### Table of density of states near the Fermi level and formation energy for crystals of space group Cm that contain carbon

None of the numbers below were measured. The density of states near the Fermi level and formation energy of these 14 crystals of space group Cm that contain carbon were calculated with PBE in VASP 6.6.1. Mean atomic masses need no calculations of this kind, since the formula fixes them.

\begin{tabular}{lrrr}
\hline
crystal & mean atomic mass (u) & DOS within 0.2 eV of the Fermi level (states/eV per atom) & formation energy (eV/atom) \\
\hline
NbW3CN3 & 87.31 & 0.36 & -0.4313 \\
HfTiCN & 63.09 & 0.32 & -1.3536 \\
Ta2NbMoC4 & 74.85 & 0.29 & -0.4658 \\
Zr2Hf3C2N3 & 78.40 & 0.24 & -1.5047 \\
SiGeC & 37.58 & 0.16 & 0.3797 \\
Si2Ge3Sn2C & 65.44 & 0.18 & 0.4023 \\
Hf2Ti2CN3 & 63.34 & 0.36 & -1.5559 \\
TaSi3Ge2C2 & 54.31 & 0.19 & 0.0980 \\
Si3GeC6 & 22.90 & 0.16 & 0.5127 \\
Ge3C & 57.48 & 0.11 & 0.5318 \\
Si5SnC2 & 35.39 & 0.09 & 0.3067 \\
Bi2SeC & 127.24 & 0.11 & 0.6367 \\
Si3Ge2PbC2 & 57.59 & 0.30 & 0.2713 \\
Zr4HfC2N3 & 60.94 & 0.25 & -1.4838 \\
\hline
\end{tabular}

Here density of states near the Fermi level and formation energy pull in opposite directions. Where the density of states near the Fermi level is higher, the formation energy is usually lower. NbW3CN3 and Zr2Hf3C2N3 go against this trend. NbW3CN3 has the higher density of states near the Fermi level (0.36 states/eV per atom against 0.24 states/eV per atom), yet its formation energy is higher, at -0.4313 eV/atom against -1.5047 eV/atom. The 5 crystals that contain nitrogen have a mean density of states near the Fermi level of 0.31 states/eV per atom, compared with 0.18 states/eV per atom for the rest.